### Results for crystals that contain silicon: bulk modulus and Young's modulus

For 12 crystals that contain silicon, the bulk modulus and Young's modulus were calculated with PET-OMat-S. The calculations were performed with UPET, and the results are collected in the table.

<table>
<tr><th>crystal</th><th>structure</th><th>bulk modulus (GPa)</th><th>Young's modulus (GPa)</th></tr>
<tr><td>NiPdSi</td><td>half-Heusler</td><td>158.42</td><td>99</td></tr>
<tr><td>Hf2Ti3W3Si8</td><td>Pmm2</td><td>154.68</td><td>136</td></tr>
<tr><td>Si9Pb</td><td>R3m</td><td>73.33</td><td>111</td></tr>
<tr><td>Si3C</td><td>P3m1</td><td>111.72</td><td>165</td></tr>
<tr><td>Si2GeC</td><td>I2_12_12_1</td><td>121.82</td><td>220</td></tr>
<tr><td>WMoSi4</td><td>Cmme</td><td>208.73</td><td>381</td></tr>
<tr><td>VMoSi3Ge</td><td>Amm2</td><td>171.52</td><td>312</td></tr>
<tr><td>YMg3Si2</td><td>P6/mmm</td><td>59.38</td><td>84</td></tr>
<tr><td>CoNi2RuSi8</td><td>Cmmm</td><td>160.10</td><td>119</td></tr>
<tr><td>CoIrRuSi6</td><td>Imm2</td><td>168.01</td><td>163</td></tr>
<tr><td>HfTa3Si4</td><td>Pm</td><td>189.81</td><td>240</td></tr>
<tr><td>W2Mo2Si7Ge</td><td>P4mm</td><td>201.62</td><td>369</td></tr>
</table>

The bulk moduli and Young's moduli in the table are broadly correlated: crystals with a higher bulk modulus mostly show a higher Young's modulus. An exception to this trend is NiPdSi: its bulk modulus is higher than that of Si3C (158.42 GPa vs 111.72 GPa), yet its Young's modulus is lower (99 GPa vs 165 GPa).

A mean bulk modulus of 193.96 GPa is obtained for the 3 crystals that contain molybdenum, compared with 133.03 GPa for the rest. The bulk modulus is highest for WMoSi4 (208.73 GPa) and lowest for YMg3Si2 (59.38 GPa).